VASP 6.6.1 calculations with PBE gave the volume per atom and density of the 9 crystals that contain oxygen tabulated below. The mean atomic mass is not calculated but follows from the formula.

| crystal | structure | volume per atom (Å³) | mean atomic mass (u) | density (g/cm³) |
|---|---|---|---|---|
| Li2O | P6_3/mmc | 12.5 | 9.96 | 1.319 |
| Na3AlO3 | P6/mmm | 16.8 | 20.56 | 2.030 |
| CoO | wurtzite | 12.3 | 37.47 | 5.058 |
| In2Te2O | I4/mmm | 29.7 | 100.17 | 5.599 |
| SrHfO | P-6m2 | 25.8 | 94.04 | 6.059 |
| Cd3SnO | Immm | 24.8 | 94.39 | 6.330 |
| Zn3O | I4/mmm | 13.7 | 53.03 | 6.447 |
| BiTe3O2 | P-4m2 | 25.5 | 103.96 | 6.778 |
| Ta2Si2O | P4mm | 14.4 | 86.81 | 9.976 |

The volume per atom ranges from 12.3 Å³ for CoO to 29.7 Å³ for In2Te2O. Where the mean atomic mass is higher, the volume per atom is mostly larger as well. The tendency fails for Zn3O compared with Na3AlO3: mean atomic mass 53.03 u against 20.56 u, yet volume per atom 13.7 Å³ against 16.8 Å³, so its volume per atom is smaller despite its higher mean atomic mass.